Here we have 9 crystals that contain tantalum, and for each one the table lists the transverse speed of sound and formation energy, all calculated with PET-OMAD-S in UPET 0.3.1.

```
crystal,structure,transverse speed of sound (km/s),formation energy (eV/atom)
Ta2C3,Pnma,3.829,-0.20
Ti3TaC4,Pm-3m,4.771,-0.93
TaMo,P4/nmm,2.219,-0.12
TaMoN,P3m1,2.823,-0.65
HfTaVC3,Imm2,3.689,-0.70
TaNb3BiAsP2,Pmm2,2.583,-0.58
Ta2NbC3,I4/mmm,3.507,-0.67
Ta4B3,R3m,2.293,-0.51
Ta3Sb,Pm-3n,2.429,-0.15
```

Nothing in the table has a transverse speed of sound above that of Ti3TaC4, 4.771 km/s, or below that of TaMo, 2.219 km/s. On the whole, transverse speed of sound and formation energy pull in opposite directions, in the sense that crystals whose transverse speed of sound is higher mostly have a lower formation energy. Not every pair fits. With 3.829 km/s, Ta2C3 has a higher transverse speed of sound than TaMoN (2.823 km/s), and still its formation energy of -0.20 eV/atom is higher than that of TaMoN, -0.65 eV/atom. Averaging the transverse speed of sound over the 4 crystals that contain carbon gives 3.949 km/s. Over the others it gives 2.469 km/s.